For 9 crystals of space group R-3m, we calculated the elastic constant C11, band gap and elastic constant C44 with r2SCAN, using VASP. The results are collected in the table.

| crystal | C11 (GPa) | band gap (eV) | C44 (GPa) |
|---|---|---|---|
| Ti2Co3Ir3 | 518.93 | 0.0 | 124.9 |
| MgHgO2 | 156.58 | 2.3 | 2.6 |
| LaAgO2 | 151.20 | 3.3 | 7.5 |
| BaSiF6 | 115.38 | 8.8 | 18.6 |
| AlAu | 110.31 | 0.0 | 54.3 |
| BaTiF6 | 107.37 | 5.0 | 18.4 |
| LaTlS2 | 81.62 | 2.4 | 22.9 |
| LaTlSe2 | 70.71 | 2.0 | 22.9 |
| LaTlTe2 | 54.36 | 1.4 | 22.8 |

With 124.9 GPa, the elastic constant C44 of Ti2Co3Ir3 is the highest in this table. The elastic constant C44 of MgHgO2, 2.6 GPa, is the lowest. The band gap and the elastic constant C44 tend to move in opposite directions in this table, although not every pair of crystals follows the pattern. One exception is BaSiF6, whose band gap of 8.8 eV is larger than the 2.3 eV of MgHgO2, whilst its elastic constant C44, 18.6 GPa, is higher than 2.6 GPa.